What follows is a table of 8 crystals that contain titanium, each given with its Fermi velocity, volume per atom, density of states near the Fermi level and formation energy. None of these figures was measured: they come from calculations with PBEsol, carried out in VASP.

| crystal | structure | mean Fermi velocity (×10⁵ m/s) | volume per atom (Å³) | DOS within 0.2 eV of the Fermi level (states/eV per atom) | formation energy (eV/atom) |
|---|---|---|---|---|---|
| TiPd2 | Immm | 3.8 | 14.820 | 0.558 | -0.6450 |
| TiCrCN | P4/mmm | 3.0 | 8.905 | 0.720 | -0.8494 |
| Ti2SeS | Imm2 | 2.5 | 15.439 | 0.191 | -1.4159 |
| CeTi | R-3m | 2.4 | 20.629 | 2.535 | 0.2654 |
| Ti2CdPb | Pmmm | 3.1 | 18.942 | 0.822 | -0.0024 |
| TiTaIr2 | P4/mmm | 4.2 | 15.093 | 0.639 | -0.7318 |
| TiMo2 | Fmmm | 4.7 | 15.397 | 1.035 | -0.0786 |
| TiW3 | Cmmm | 4.7 | 15.681 | 0.766 | -0.0391 |

As a rule, though not without exceptions, the density of states near the Fermi level rises with the formation energy. The trend fails for TiPd2 against TiCrCN: TiPd2 leads in formation energy (-0.6450 eV/atom against -0.8494 eV/atom), but its density of states near the Fermi level is lower (0.558 states/eV per atom against 0.720 states/eV per atom). Among these crystals, CeTi has the highest density of states near the Fermi level, at 2.535 states/eV per atom, and Ti2SeS the lowest, at 0.191 states/eV per atom.